**Crystals that contain titanium: calculated density of states near the Fermi level, longitudinal speed of sound, volume per atom and elastic constant C12**

This table contains 6 crystals that contain titanium. Their density of states near the Fermi level, longitudinal speed of sound, volume per atom and elastic constant C12 were computed in GPAW 26.7.0 with r2SCAN.

| crystal | DOS within 0.2 eV of the Fermi level (states/eV per atom) | longitudinal speed of sound (km/s) | volume per atom (Å³) | C12 (GPa) |
|---|---|---|---|---|
| TiNi3 (Cu3Au type) | 0.4 | 6.675 | 11.420 | 162.33 |
| TiRu (CsCl type) | 0.2 | 6.731 | 14.480 | 118.51 |
| TiZn3 (Cu3Au type) | 0.7 | 5.050 | 14.636 | 99.93 |
| TiGa (P4/mmm) | 0.6 | 6.093 | 15.486 | 73.34 |
| TiIn (P4/mmm) | 0.7 | 5.187 | 18.855 | 61.13 |
| NaTiAs (P4/nmm) | 0.8 | 4.601 | 20.980 | 28.29 |

The lowest elastic constant C12 was calculated for NaTiAs and the highest for TiNi3, with values of 28.29 GPa and 162.33 GPa respectively. No exception is found: the order by elastic constant C12 is the order by volume per atom turned around.